Computed transverse speed of sound, elastic constant C13 and elastic constant C44 for crystals that contain palladium

Using the unnamed code and PBEsol, we obtained the transverse speed of sound, elastic constant C13 and elastic constant C44 of 16 crystals that contain palladium, listed in the table that follows.

```
crystal    structure  transverse speed of sound (km/s)  C13 (GPa)  C44 (GPa)
Rb4PdPt         R-3m                               1.2         10        7.3
LaPdSb2       P4/nmm                               2.0         51       32.0
InAuPd2Sn       P3m1                               1.7         89       27.6
PdSiGe         I-4m2                               1.2         90        5.5
AlPd            R-3m                               2.8        107       59.1
Cu3Pd3Sn2      P-6m2                               2.1        118       51.1
ThPd2Ge2      I4/mmm                               2.2        127       63.7
Ti3Pd2        I4/mmm                               2.6        127       82.9
AgPd          P4/mmm                               2.1        138       75.7
ScPd7As2      I4/mmm                               2.2        142       68.3
InAu2Pd        I-4m2                               1.4        143       37.3
CuPd3         I4/mmm                               2.2        169       87.8
MgPd2Pt5      I4/mmm                               2.3        182      109.2
Pd8Mo         I4/mmm                               2.6        185      110.8
V4Pd5         I4/mmm                               2.3        199       72.5
PdRu          P4/mmm                               3.2        212      169.2
```

The transverse speed of sound and the elastic constant C44 largely go together in this set: a higher transverse speed of sound usually comes with a higher elastic constant C44. The trend does not hold for AlPd and CuPd3. Although the transverse speed of sound of AlPd is higher (2.8 km/s versus 2.2 km/s), its elastic constant C44 (59.1 GPa) is lower than that of CuPd3 (87.8 GPa).